The table below lists the density, formation energy and mean nearest-neighbour distance of 11 crystals of space group P-6m2. All values were calculated with r2SCAN in VASP.

```
crystal     density (g/cm³)  formation energy (eV/atom)  mean nearest-neighbour distance (Å)
Al2CO                  3.27                       -1.43                                 1.99
VWN2                  11.56                       -0.79                                 2.12
ZnCdO2                 6.37                       -1.28                                 2.14
NbMo2N3                8.81                       -0.73                                 2.19
In4SeSO4               6.86                       -1.35                                 2.32
Hf3TiAl2C2             8.65                       -0.80                                 2.40
Fe6NiPt                9.72                       -0.02                                 2.54
InCu3AgBi              9.51                        0.30                                 2.61
TaNb5As6               8.63                       -0.77                                 2.63
Ba2Ag2CS               6.19                       -0.21                                 2.71
LaSb2As3               6.35                       -0.39                                 2.95
```

In the formation energy column, the top value is found for InCu3AgBi and the bottom value for Al2CO, 0.30 eV/atom and -1.43 eV/atom respectively. Crystals with a larger mean nearest-neighbour distance tend to have a higher formation energy as well. In4SeSO4 and VWN2 go against this tendency: In4SeSO4 has the larger mean nearest-neighbour distance (2.32 Å against 2.12 Å), yet its formation energy is lower, -1.35 eV/atom against -0.79 eV/atom. Averaged over the 3 crystals that contain oxygen, the formation energy is -1.35 eV/atom, and over the remaining ones it is -0.43 eV/atom. InCu3AgBi and TaNb5As6 sit almost level in mean nearest-neighbour distance (2.61 Å and 2.63 Å), while their formation energy values, 0.30 eV/atom and -0.77 eV/atom, are well apart.